The following table contains calculated maximum gap near the Fermi level and maximum atomic spin moment for 13 point defects in crystals that contain aluminium. The calculations were done with r2SCAN in VASP 6.6.1. Before these calculations, I relaxed all structures with PBEsol.

\begin{tabular}{lrrrr}
\hline
crystal & crystal structure & defect & max. gap near the Fermi level (eV) & max. spin moment of an atom (μB) \\
\hline
Sc2AlInO6 & R3 & Ce-doped, cell of 40 atoms & 3.9 & 0.907 \\
Al2CuO4 & Imma & Al vacancy (4-fold site), cell of 27 atoms & 2.5 & 0.899 \\
Al3InO6 & Cm & Al vacancy (site 1 of 3), cell of 29 atoms & 2.9 & 0.614 \\
AlGaIn4N6 & P3m1 & In vacancy (site 3 of 4), cell of 35 atoms & 0.2 & 0.519 \\
YScAl4N6 & Cm & Al vacancy (site 2 of 2), cell of 35 atoms & 2.0 & 0.515 \\
AlInO3 & R32 & In vacancy, cell of 39 atoms & 2.7 & 0.464 \\
ScAlO3 & R3 & Zr-doped, cell of 40 atoms & 4.8 & 0.382 \\
Al2SiO5 & Pnma & Sn-doped, cell of 32 atoms & 2.3 & 0.366 \\
MgAl2O4 & R3m & Hg-doped, cell of 28 atoms & 2.9 & 0.246 \\
LiAlS2 & P3m1 & Sn-doped, cell of 36 atoms & 1.0 & 0.245 \\
AlCuCl4 & P-42c & Hg-doped, cell of 24 atoms & 2.3 & 0.193 \\
LuAl3O6 & R3 & Hg-doped, cell of 40 atoms & 4.0 & 0.134 \\
Al2InP3 & P3m1 & Al-on-P antisite (next to 1 Al and 3 In), cell of 24 atoms & 0.2 & 0.001 \\
\hline
\end{tabular}

The maximum atomic spin moment ranges from 0.001 μB for the Al-on-P antisite in Al2InP3 to 0.907 μB for Ce-doped Sc2AlInO6. In this table I see no clear relation between the maximum atomic spin moment and the maximum gap near the Fermi level. For Hg-doped MgAl2O4 and Sn-doped LiAlS2 I obtain nearly equal maximum atomic spin moments (0.246 μB and 0.245 μB) but distinctly different maximum gaps near the Fermi level, namely 2.9 eV and 1.0 eV.